### Table of band gap and formation energy for crystals of space group Cc

This table gives calculated values of the band gap and formation energy for 14 crystals of space group Cc. The calculations were carried out with PBEsol in Quantum ESPRESSO. While the other quantities were calculated, the mean atomic mass is obtained simply from the formula.

| crystal | band gap (eV) | mean atomic mass (u) | formation energy (eV/atom) |
|---|---|---|---|
| Si3Ge | 0.000 | 39.22 | 0.1301 |
| TiAl2WSn2 | 0.000 | 87.18 | −0.0158 |
| AlGa3Sb4 | 0.200 | 90.40 | −0.1207 |
| Al2GaSb3 | 0.885 | 81.49 | −0.1209 |
| Hg2SeS | 0.000 | 128.05 | −0.1773 |
| In3AsP2 | 0.226 | 80.22 | −0.2023 |
| GaIn2As3 | 0.000 | 87.35 | −0.2279 |
| ZnSiAsP | 1.025 | 49.84 | −0.2378 |
| AlGa2As3 | 0.891 | 65.20 | −0.3464 |
| AlGa2P3 | 1.479 | 43.23 | −0.4614 |
| BaBrClO6 | 4.114 | 38.74 | −0.8547 |
| AlGa2N3 | 2.462 | 34.74 | −0.8936 |
| GaBTeO2 | 1.005 | 48.03 | −1.1833 |
| YAlGaN3 | 2.318 | 37.94 | −1.2332 |

In the series AlGa2N3 2.462 eV, AlGa2P3 1.479 eV, AlGa2As3 0.891 eV, only one element changes, moving down a group of the periodic table, and the band gap falls at each step. Crystals with a larger band gap tend to have a lower formation energy, although the relation is not strict. The comparison of Al2GaSb3 with GaIn2As3 runs against this pattern. Although Al2GaSb3 has a larger band gap (0.885 eV versus 0.000 eV), its formation energy of −0.1209 eV/atom is higher than that of GaIn2As3 (−0.2279 eV/atom). The same kind of departure appears when AlGa3Sb4 is compared with Hg2SeS. At 0.200 eV, the band gap of AlGa3Sb4 is larger than that of Hg2SeS, which is 0.000 eV, but the formation energy of AlGa3Sb4, at −0.1207 eV/atom, is higher than the value of −0.1773 eV/atom for Hg2SeS. Although ZnSiAsP and GaBTeO2 are almost equal in band gap, at 1.025 eV and 1.005 eV, their formation energy differs markedly: −0.2378 eV/atom against −1.1833 eV/atom. Not all of these crystals are necessarily obtainable in practice, since calculations like these cannot show that, and some exist only on paper.